### Maximum atomic spin moment and maximum atomic orbital moment of point defects in crystals that contain oxygen

Using VASP 6.6.1, the maximum atomic spin moment and maximum atomic orbital moment were calculated at the PBEsol+SOC level for 15 point defects in crystals that contain oxygen, and the values are summarised in the following table. All calculations were carried out on structures relaxed beforehand with r2SCAN.

```
crystal    crystal structure                      defect  max. spin moment of an atom (μB)  max. orbital moment of an atom (μB)
LiTaO3                   R3c  Se-doped, cell of 40 atoms                              0.40                                0.302
HfW2O8                 P-3m1  Ta-doped, cell of 33 atoms                              0.47                                0.184
SrTiO3                I4/mcm  Ru-doped, cell of 40 atoms                              1.31                                0.167
LiNbO3                   R-3  Ni-doped, cell of 40 atoms                              1.06                                0.138
SrO                rock salt  As-doped, cell of 32 atoms                              0.30                                0.049
BiFeO3                   R3c   K-doped, cell of 40 atoms                              3.60                                0.026
SiO2                  P3_221  Cd-doped, cell of 54 atoms                              0.35                                0.023
La2O3                  P-3m1                    11.1% Si                              0.45                                0.010
MgO                rock salt  Rh-doped, cell of 54 atoms                              0.73                                0.009
HfO2                  Pca2_1  Mg-doped, cell of 24 atoms                              0.47                                0.007
Ba2TiSnO6              Fm-3m                     4.17% P                              0.31                                0.004
CaWO4                 I4_1/a  Ti-doped, cell of 24 atoms                              0.50                                0.004
BaZrO3      cubic perovskite  As-doped, cell of 40 atoms                              0.31                                0.004
YAlO3                   Pnma                     4.17% P                              0.30                                0.004
ScVO4                 I4_1/a  Cd-doped, cell of 24 atoms                              0.56                                0.001
```

Within this set, the maximum atomic spin moment does not vary with the maximum atomic orbital moment in any systematic way.